### Calculated change in volume per atom, substitution energy, maximum gap near the Fermi level and distance to the site's neighbours for aluminium-doped crystals

Here are 14 aluminium-doped crystals with their change in volume per atom, substitution energy, maximum gap near the Fermi level and distance to the site's neighbours, calculated with PBEsol using the unnamed plane-wave code.

| crystal | crystal structure | defect | change in volume (%) | substitution energy (eV) | max. gap near the Fermi level (eV) | mean distance to neighbours (Å) |
|---|---|---|---|---|---|---|
| SiGeN2O | P2_1 | Al-doped, cell of 30 atoms | 2.248 | 2.0 | 3.56 | 1.8195 |
| Si3GeO8 | C2 | Al-doped, cell of 48 atoms | 2.103 | 2.8 | 4.58 | 1.7401 |
| SiGe3O8 | C2 | Al-doped, cell of 48 atoms | 1.446 | 2.8 | 3.60 | 1.7448 |
| Zn4BeTe2Se3 | Imm2 | Al-doped, cell of 30 atoms | 1.278 | 1.2 | 1.10 | 2.5558 |
| CaZnC2O6 | R-3 | Al-doped, cell of 40 atoms | 1.262 | 0.1 | 3.77 | 1.7688 |
| Si3Ge | P2/m | Al-doped, cell of 32 atoms | 0.775 | 0.8 | 0.23 | 2.4319 |
| Mg3ZnO4 | Pm-3m | Al-doped, cell of 64 atoms | 0.512 | -1.8 | 2.07 | 1.9520 |
| MgZnSiO4 | Imma | Al-doped, cell of 56 atoms | 0.254 | 0.6 | 2.91 | 1.9435 |
| GaAgSe2 | I-42d | Al-doped, cell of 40 atoms | -0.104 | -0.6 | 0.31 | 2.4056 |
| CuIrGeS4 | Imma | Al-doped, cell of 28 atoms | -0.265 | -1.3 | 0.61 | 2.3879 |
| CdCu2GeSe4 | I-42m | Al-doped, cell of 32 atoms | -0.304 | -1.3 | 0.26 | 2.4008 |
| GaAgO2 | Pna2_1 | Al-doped, cell of 32 atoms | -0.703 | -2.8 | 0.25 | 1.7712 |
| CdCN2 | R-3m | Al-doped, cell of 32 atoms | -3.013 | -1.4 | 1.67 | 2.0410 |
| InCuO2 | R-3m | Al-doped, cell of 28 atoms | -4.290 | -3.3 | 0.49 | 1.9481 |

In terms of distance to the site's neighbours, the range runs from 1.7401 Å for Al-doped Si3GeO8 up to 2.5558 Å for Al-doped Zn4BeTe2Se3. Broadly speaking, a crystal with a larger distance to the site's neighbours has a smaller maximum gap near the Fermi level, but the pattern is not strict. Against this, Al-doped Zn4BeTe2Se3 has a larger distance to the site's neighbours than Al-doped GaAgO2 (2.5558 Å against 1.7712 Å), while its maximum gap near the Fermi level is larger: 1.10 eV against 0.25 eV. Take Al-doped CaZnC2O6 and Al-doped GaAgO2. Their distance to the site's neighbours is almost equal (1.7688 Å against 1.7712 Å), while their maximum gap near the Fermi level differs clearly (3.77 eV against 0.25 eV).

All defects here are neutral. Their energies refer to atoms exchanged with the pure elements.